**Crystals of four elements: Young's modulus, minimum optical phonon frequency and Debye temperature**

The table below lists the Young's modulus, minimum optical phonon frequency and Debye temperature of 6 crystals of four elements, calculated with PET-MAD-S 1.6 in UPET.

\begin{tabular}{lrrr}
\hline
crystal & Young's modulus (GPa) & min. optical phonon at Γ (cm⁻¹) & elastic Debye temperature (K) \\
\hline
ZrHfCN (P4/mmm) & 383 & 164.59 & 570 \\
NbW2SiGe5 (Cm) & 325 & 140.70 & 485 \\
YAl3In4N8 (Cm) & 173 & 80.02 & 476 \\
Sc3AlIn2N6 (P3m1) & 141 & 57.81 & 466 \\
MgSnTeC (R3m) & 55 & 95.28 & 241 \\
Cs2Rb2PI (R-3m) & 8 & 28.37 & 89 \\
\hline
\end{tabular}

The Debye temperature ranges from 89 K for Cs2Rb2PI to 570 K for ZrHfCN. The Debye temperature and the Young's modulus rank the crystals identically.